## Calculated minimum direct gap, mean nearest-neighbour distance and ionisation energy of films with (110) faces

Calculations with PBE in VASP have now been completed for 8 films with (110) faces, and the table presents the resulting minimum direct gap, mean nearest-neighbour distance and ionisation energy.

| crystal | crystal structure | film | minimum direct gap (eV) | mean nearest-neighbour distance (Å) | ionisation energy (eV) |
|---|---|---|---|---|---|
| ScPO4(110) | I4_1/amd | 4.7 Å | 4.06 | 1.6520 | 7.84 |
| AgGaS2(110) | I-42d | 4.1 Å | 2.64 | 2.2846 | 6.33 |
| Na2Te(110) | – | 8 Å, Na at the surface | 2.01 | 3.1005 | 4.56 |
| Ga2InP3(110) | Cmc2_1 | 11.7 Å | 1.56 | 2.3813 | 5.29 |
| ZnSiP2(110) | I-42d | 13.4 Å | 1.06 | 2.2720 | 5.54 |
| HgTe(110) | – | 7 Å, Te at the surface | 0.69 | 2.8266 | 4.95 |
| HgSe(110) | zinc blende | 8.9 Å | 0.58 | 2.6315 | 5.37 |
| Na2Ag4Te3(110) | – | 8 Å, Ag at the surface | 0.43 | 2.9064 | 5.25 |

At the upper end of the range, Na2Te(110) reaches a mean nearest-neighbour distance of 3.1005 Å. At the lower end stands ScPO4(110), with 1.6520 Å. A larger mean nearest-neighbour distance is, for the most part, accompanied by a lower ionisation energy. AgGaS2(110) and ZnSiP2(110) form an exception: the larger mean nearest-neighbour distance belongs to AgGaS2(110) (2.2846 Å, compared with 2.2720 Å), whereas its ionisation energy (6.33 eV) is higher than that of ZnSiP2(110) (5.54 eV).